# Films that contain phosphorus: electron affinity and mean nearest-neighbour distance

None of the values in this table are measured. The electron affinity and mean nearest-neighbour distance of these 13 films that contain phosphorus come from r2SCAN calculations carried out in GPAW 26.7.0.

```
crystal         crystal structure    film  electron affinity (eV)  mean nearest-neighbour distance (Å)
Al2PN(11-20)                 P3m1   6.9 Å                   3.499                                1.958
InP(11-20)               wurtzite   8.3 Å                   3.758                                2.516
Al3As2P(010)                 Imm2  17.9 Å                   4.346                                2.397
AlTlAsP(11-20)               P3m1   8.2 Å                   4.118                                2.441
GaP(110)              zinc blende   5.8 Å                   4.954                                2.349
AlGeP(11-20)                 P3m1   7.8 Å                   4.560                                2.355
Al2SbP(11-20)                 R3m  12.4 Å                   4.200                                2.429
AlP(10-10)               wurtzite  10.0 Å                   3.744                                2.319
Ga2AsP(11-20)                 R3m   4.0 Å                   3.538                                2.332
In2AsP(11-20)                 R3m   8.4 Å                   3.909                                2.554
CdGeP2(110)                 I-42d   4.0 Å                   4.398                                2.307
Al2BAsP2(100)               I-4m2   9.1 Å                   5.021                                2.194
Sr3P4(010)                   Fdd2  12.9 Å                   2.204                                2.589
```

The electron affinity runs from 2.204 eV for Sr3P4(010) up to 5.021 eV for Al2BAsP2(100). Knowing the electron affinity of a crystal here tells you little about its mean nearest-neighbour distance.